Gap between filled and empty levels and maximum atomic spin moment for a set of phosphorus-doped crystals

This table gathers calculated values of gap between filled and empty levels and maximum atomic spin moment for 11 phosphorus-doped crystals. The calculations used HSE06@PBE and were run in GPAW. We used structures previously relaxed at the PBEsol level.

```
crystal    crystal structure                     defect  gap between filled and empty levels (eV)  max. spin moment of an atom (μB)
Cs2S3                 Cmc2_1  P-doped, cell of 30 atoms                                       1.5                             0.197
Cs6ZnSnS6                 Cm  P-doped, cell of 28 atoms                                       1.0                             0.244
Y2TaNbO8                  C2  P-doped, cell of 24 atoms                                       1.2                             0.259
AlGaO3                   R32  P-doped, cell of 40 atoms                                       1.9                             0.279
Ga2CdS4                  I-4  P-doped, cell of 35 atoms                                       1.7                             0.282
SiGeS4                   I-4  P-doped, cell of 30 atoms                                       1.7                             0.284
Al2O3                   R-3c  P-doped, cell of 40 atoms                                       2.1                             0.284
SiGeN2O                   Cm  P-doped, cell of 30 atoms                                       2.1                             0.286
Si2N2O                Cmc2_1  P-doped, cell of 30 atoms                                       2.2                             0.295
HfSiSn2O8               Cmmm  P-doped, cell of 24 atoms                                       1.9                             0.316
SiO2                P4_2/mnm  P-doped, cell of 24 atoms                                       2.2                             0.344
```

P-doped SiO2 shows the largest maximum atomic spin moment in the table, at 0.344 μB, while P-doped Cs2S3 shows the smallest, at 0.197 μB. The gap between filled and empty levels and the maximum atomic spin moment broadly rise together: where the gap between filled and empty levels is larger, the maximum atomic spin moment is mostly larger. The trend does not hold for P-doped AlGaO3 and P-doped SiGeS4. Although P-doped AlGaO3 has the larger gap between filled and empty levels (1.9 eV versus 1.7 eV), its maximum atomic spin moment of 0.279 μB is smaller than the 0.284 μB of P-doped SiGeS4.